Lattice parameter c, net spin moment per atom and density, computed for crystals of space group C2/m that contain oxygen

Below you'll find the lattice parameter c, net spin moment per atom and density of 17 crystals of space group C2/m that contain oxygen. Everything was calculated in Quantum ESPRESSO at the PBEsol level. Just to be clear, the mean atomic mass comes from the formula, not from the calculations.

```
crystal    c (Å)  net moment per atom (μB)  density (g/cm³)  mean atomic mass (u)
Li2AlNiO4   4.85                      0.12              4.2                 20.44
MnCuO2      5.84                      1.00              5.5                 37.62
Mn3Cd2O8    4.92                      0.69              5.9                 39.82
V2CoO6      6.97                      0.33              3.8                 28.53
V2Mn2O7     5.01                      0.91              4.1                 29.43
Ca3MnO4     5.73                      0.62              3.9                 29.90
V2MnO6      6.95                      0.56              3.6                 28.09
NaFeO2      5.61                      0.00              4.4                 27.71
Ti3VO8      4.57                      0.08              4.4                 26.88
Cr2CuAgO4   5.12                      0.75              6.3                 42.43
Li2FeCoO4   4.93                      0.12              5.0                 24.08
Mn3Zn2O8    4.89                      0.69              5.4                 32.58
Mg2Mn3O8    4.80                      0.69              4.4                 26.26
V3MoO8      4.61                      0.33              5.2                 31.40
V2FeO6      7.03                      0.44              3.7                 28.19
NaVO2       5.71                      0.00              4.4                 26.48
MgCo3O4     5.32                      1.12              6.0                 33.14
```

There's a general trend here: the higher the mean atomic mass, the larger the net spin moment per atom, more or less. One exception is V2CoO6 against Mg2Mn3O8: V2CoO6 has the higher mean atomic mass (28.53 u versus 26.26 u), but its net spin moment per atom is smaller, 0.33 μB versus 0.69 μB.

Likewise, for Mn3Cd2O8 and V2Mn2O7 the mean atomic mass is higher for Mn3Cd2O8 (39.82 u vs. 29.43 u), while the net spin moment per atom of Mn3Cd2O8 is smaller, 0.69 μB against 0.91 μB. Mg2Mn3O8 and NaVO2 have nearly the same mean atomic mass, 26.26 u and 26.48 u, but their net spin moment per atom differs clearly: 0.69 μB against 0.00 μB.